Using the unnamed code with r2SCAN, we computed lattice parameter a and density for 11 crystals of space group P-31m that contain oxygen. The values follow.

\begin{tabular}{lrr}
\hline
crystal & a (Å) & density (g/cm³) \\
\hline
SrTa2O6 & 5.3144 & 6.981 \\
CdCu2SnO4 & 5.7511 & 6.355 \\
ZrGe2O6 & 4.8706 & 5.868 \\
CoAs2O6 & 4.7865 & 5.697 \\
BaSb2O6 & 5.3229 & 5.557 \\
SrRu2O6 & 5.2577 & 5.239 \\
CaRu2O6 & 5.2109 & 4.991 \\
BaNb2O6 & 5.3513 & 4.952 \\
SrAs2O6 & 4.8712 & 4.935 \\
Ti6O & 5.1039 & 4.723 \\
Y6O & 6.2921 & 4.674 \\
\hline
\end{tabular}

Values of lattice parameter a run from 4.7865 Å (CoAs2O6) up to 6.2921 Å (Y6O). Here the density and the lattice parameter a are not clearly related. The density of Ti6O (4.723 g/cm³) is close to that of Y6O (4.674 g/cm³), while the lattice parameters a differ clearly (5.1039 Å and 6.2921 Å).